## Sheets that contain sulfur: density of states near the Fermi level and energy above the bulk

For this part of the report, 7 sheets that contain sulfur were calculated with vdW-DF-C09 in SIESTA, and their density of states near the Fermi level and energy above the bulk are given in the table.

```
crystal          form  DOS within 0.2 eV of the Fermi level (states/eV per atom)  energy above the bulk (J/m²)
NbSn3S8  single layer                                                       0.35                          0.47
LuVS6        2 layers                                                       0.29                          0.52
HfTeS        3 layers                                                       0.21                          0.42
NbTeS    single layer                                                       1.16                          0.54
NbMoS4       2 layers                                                       0.51                          0.57
TaSeS    single layer                                                       0.81                          0.56
TaS2         4 layers                                                       0.74                          0.54
```

At the top end, the density of states near the Fermi level of NbTeS was 1.16 states/eV per atom. At the bottom end was HfTeS, with a density of states near the Fermi level of 0.21 states/eV per atom. Crystals with a higher density of states near the Fermi level tended to have a higher energy above the bulk as well. An exception to this was NbTeS: its density of states near the Fermi level (1.16 states/eV per atom) was higher than that of NbMoS4 (0.51 states/eV per atom), but its energy above the bulk (0.54 J/m²) was lower than that of NbMoS4 (0.57 J/m²).